**Crystals of space group P3m1 that contain nitrogen, computed elastic constant C13, elastic constant C44 and Young's modulus**

For 10 crystals of space group P3m1 that contain nitrogen, the elastic constant C13, elastic constant C44 and Young's modulus were calculated with SevenNet-l3i5 using SevenNet. The results are collected in the following table. The mean atomic mass is not a product of the calculations. It is fixed by the chemical formula.

```
crystal      C13 (GPa)  mean atomic mass (u)  C44 (GPa)  Young's modulus (GPa)
Al2Ga4As3N3      59.24                    50       27.5                     72
CdSnN2           76.74                    65       29.6                     95
CdGeN2           86.27                    53       44.5                    122
CdSiN2           93.57                    42       44.3                    147
AlMoN2          173.51                    38       39.2                    160
AlGaIn2N4        82.89                    48       57.0                    173
Al2GaInN4        89.37                    37       69.4                    211
TiMo3CN3        170.72                    49       74.8                    289
NbMoN2          201.97                    54      100.2                    312
Hf2TiCN2        142.73                    74      144.9                    333
```

- A higher Young's modulus generally goes together with a higher elastic constant C13 in this table.
- The tendency does not hold for AlGaIn2N4 and CdSiN2. Although the Young's modulus of AlGaIn2N4 is higher (173 GPa, compared with 147 GPa), its elastic constant C13 of 82.89 GPa is lower than the 93.57 GPa of CdSiN2.
- Of the crystals in the table, NbMoN2 has the highest elastic constant C13 (201.97 GPa) and Al2Ga4As3N3 the lowest (59.24 GPa).
- The elastic constant C13 decreases monotonically in the series CdSiN2 93.57 GPa, CdGeN2 86.27 GPa, CdSnN2 76.74 GPa, in which one element descends through its group.